Ionisation energy and net spin moment per atom for a set of films that contain oxygen

Calculations with HSE06, carried out in the unnamed code, yielded the ionisation energy and net spin moment per atom of the 9 films that contain oxygen shown in the table.

| crystal | crystal structure | film | ionisation energy (eV) | net moment per atom (μB) |
|---|---|---|---|---|
| Nb2Cu3O8(001) | P-1 | 11.5 Å | 8.7 | 0.231 |
| CoAs2O6(10-11) | P-31m | 9.1 Å | 8.3 | 0.333 |
| CuWO4(010) | P2/c | 5.5 Å | 8.3 | 0.167 |
| Co2As2O7(110) | C2/m | 5.0 Å | 7.9 | 0.545 |
| La2MgMnO6(11-20) | R-3 | 11.0 Å | 7.0 | 0.300 |
| Mn2As2O7(110) | C2/m | 15.7 Å | 6.8 | 0.909 |
| Ba2CuP2O8(001) | C2/m | 6.6 Å | 6.7 | 0.077 |
| NiMoO4(110) | Cmcm | 9.4 Å | 6.3 | 0.333 |
| MgVO3(110) | Cmcm | 4.7 Å | 6.0 | 0.200 |

The ionisation energy ranges from 6.0 eV for MgVO3(110) to 8.7 eV for Nb2Cu3O8(001). The ionisation energy shows no clear dependence on the net spin moment per atom among these crystals. For the 3 crystals that contain copper, the mean ionisation energy amounts to 7.9 eV. For all others it is 7.0 eV.